## Calculated elastic constant C44 and shear modulus for crystals that contain oxygen

This page collects the calculated elastic constant C44 and shear modulus of 12 crystals that contain oxygen, obtained with PET-MAD-S 1.6+D3(BJ) in UPET. Mean atomic masses come from the formulas, not from the calculations.

```
crystal,C44 (GPa),shear modulus (GPa),mean atomic mass (u)
WMoO4 (P-3m1),9.57,59,57
HfO2 (Pa-3),101.38,110,70
HfSnO4 (P-42_1m),105.54,105,60
Ba2TiSnO6 (P4/mmm),113.91,112,54
Na2TiMoO6 (R3),20.45,26,29
MgSnO3 (R-3),82.19,89,38
V2MoSiO10 (P-4),32.65,40,28
Mg3WO6 (R-3),80.46,73,35
HfSiO4 (F-43m),26.98,20,45
SrZrO3 (cubic perovskite),75.87,96,45
SnSiO4 (F-43m),37.90,23,35
TiO2 (Pa-3),101.21,117,27
```

TiO2 tops the table in shear modulus with 117 GPa, while HfSiO4 is at the bottom with 20 GPa. On the whole, the elastic constant C44 is higher where the shear modulus is higher. One exception is WMoO4 compared with SnSiO4: a higher shear modulus (59 GPa against 23 GPa), but a lower elastic constant C44 (9.57 GPa against 37.90 GPa). The shear modulus averages 28 GPa among the 3 crystals that contain silicon and 87 GPa among the rest. Calculations like these leave open whether all the crystals can be made. Some of them exist only on paper.